## Computed mean nearest-neighbour distance, minimum optical phonon frequency, effective electron mass and density for a set of crystals of space group R3m

The table lists the mean nearest-neighbour distance, minimum optical phonon frequency, effective electron mass and density of 6 crystals of space group R3m, calculated with rev-vdW-DF2 in Quantum ESPRESSO.

```
crystal  mean nearest-neighbour distance (Å)  min. optical phonon at Γ (cm⁻¹)  electron mass (mₑ)  density (g/cm³)
BN                                     1.450                              739                0.51              2.3
Al2SeS                                 2.396                               74                0.47              2.9
MoS2                                   2.410                              281                0.65              5.0
MoSe2                                  2.537                              165                0.60              6.8
In2SeS                                 2.603                               42                0.10              5.0
MoTe2                                  2.739                              117                0.54              7.5
```

Crystals with a higher minimum optical phonon frequency tend to have a larger effective electron mass as well. Compare BN and MoSe2. The minimum optical phonon frequency is higher for BN (739 cm⁻¹) than for MoSe2 (165 cm⁻¹), while the effective electron mass is smaller for BN (0.51 mₑ) than for MoSe2 (0.60 mₑ). The minimum optical phonon frequency ranges from 42 cm⁻¹ for In2SeS to 739 cm⁻¹ for BN.